We calculate the elastic constant C33, elastic constant C13, volume per atom and density of 16 crystals of space group P3m1 that contain sulfur. We use PET-OMat-S+D3(BJ) and run the calculations in UPET. The table below shows the results.

| crystal | C33 (GPa) | C13 (GPa) | volume per atom (Å³) | density (g/cm³) |
|---|---|---|---|---|
| Al8Te4Se3S | 37 | 9 | 26.950 | 3.833 |
| Al5Ga3Te2Se3S3 | 38 | 11 | 24.616 | 3.931 |
| VSnS4 | 39 | 12 | 19.946 | 4.133 |
| Zr4Se3S5 | 50 | 12 | 22.778 | 4.630 |
| TiSn3SeS7 | 36 | 12 | 22.079 | 4.433 |
| AlGaIn2Se3S | 43 | 13 | 25.871 | 4.776 |
| Zr3HfSe7S | 55 | 14 | 24.026 | 5.973 |
| ZrSn2Se2S4 | 39 | 16 | 23.247 | 4.880 |
| HfGeSn3Se5S5 | 27 | 18 | 23.213 | 5.544 |
| Sn3Se5S | 21 | 19 | 25.073 | 5.762 |
| Mg2TeS | 65 | 33 | 27.152 | 3.184 |
| Zn2TeS | 115 | 34 | 23.735 | 5.079 |
| Cd2TeS | 74 | 35 | 29.757 | 5.364 |
| Hg2TeS | 68 | 35 | 30.510 | 7.631 |
| MgZn2CdSe2S2 | 110 | 40 | 23.213 | 4.377 |
| Zn3CdSe2S2 | 123 | 41 | 22.396 | 4.918 |

As a rule, a higher elastic constant C13 comes with a higher elastic constant C33. The rule is a tendency, not a law. Zr4Se3S5 has an elastic constant C13 of 12 GPa and an elastic constant C33 of 50 GPa. Sn3Se5S has a higher elastic constant C13, 19 GPa. Its elastic constant C33, 21 GPa, is nonetheless lower. This pair goes against the trend. We see the same break with HfGeSn3Se5S5 and VSnS4. For HfGeSn3Se5S5, the elastic constant C13 is 18 GPa and the elastic constant C33 is 27 GPa. For VSnS4, the elastic constant C13 is 12 GPa and the elastic constant C33 is 39 GPa. So HfGeSn3Se5S5 has the higher elastic constant C13, yet its elastic constant C33 is lower. The elastic constant C13 of Zn3CdSe2S2 is 41 GPa. This is the highest value here. The lowest value belongs to Al8Te4Se3S, at 9 GPa.